**Crystals that contain oxygen: band gap on the k-point mesh and maximum atomic spin moment**

The table holds 16 crystals that contain oxygen. It lists their band gap on the k-point mesh and maximum atomic spin moment. VASP was used to compute these with r2SCAN. A separate relaxation with PBE+U gave the crystal structures. Zero stands for any gap under 0.1 eV. The mean atomic mass is not a calculated result. It follows from the formula.

```
crystal      structure  mean atomic mass (u)  gap on the k-point mesh (eV)  max. spin moment of an atom (μB)
NbMnGaO5          C2/c                    37                          2.15                               4.6
BaLa2Fe2O7      I4/mmm                    53                          1.83                               4.0
VFeO4             Cmcm                    28                          1.66                               4.1
NaHfFeO4        Pmc2_1                    46                          1.25                               4.2
Li3TiFe3O8        R-3m                    24                          1.03                               4.1
Rb5Mn2FeO6       I-42d                    49                          0.67                               4.2
YVGeO5             P-1                    37                          0.44                               1.9
RbV2MnO7          P2/c                    32                          0.41                               3.7
Li2VOF4           Cmcm                    20                          0.40                               1.0
Sr2CoReO6         I4/m                    52                          0.39                               2.5
MnCuO3             R-3                    33                          0.00                               3.1
V2RhO5            Cmcm                    36                          0.00                               1.6
Cr4Cu3PbO12        R-3                    40                          0.00                               2.6
Ba2LuCr3O8      P4/mmm                    52                          0.00                               2.7
VFeBi2O6          C2/c                    62                          0.00                               3.6
V2Zn2CrO8         Cmce                    32                          0.00                               3.0
```

The mean band gap on the k-point mesh is 0.00 eV for the 3 crystals that contain chromium. It is 0.79 eV for the others. Crystals with a larger maximum atomic spin moment mostly have a larger band gap on the k-point mesh as well. This is a tendency, not a strict rule. An exception: VFeBi2O6 has a maximum atomic spin moment of 3.6 μB, above the 1.9 μB of YVGeO5. Its band gap on the k-point mesh, 0.00 eV, is smaller than the 0.44 eV of YVGeO5.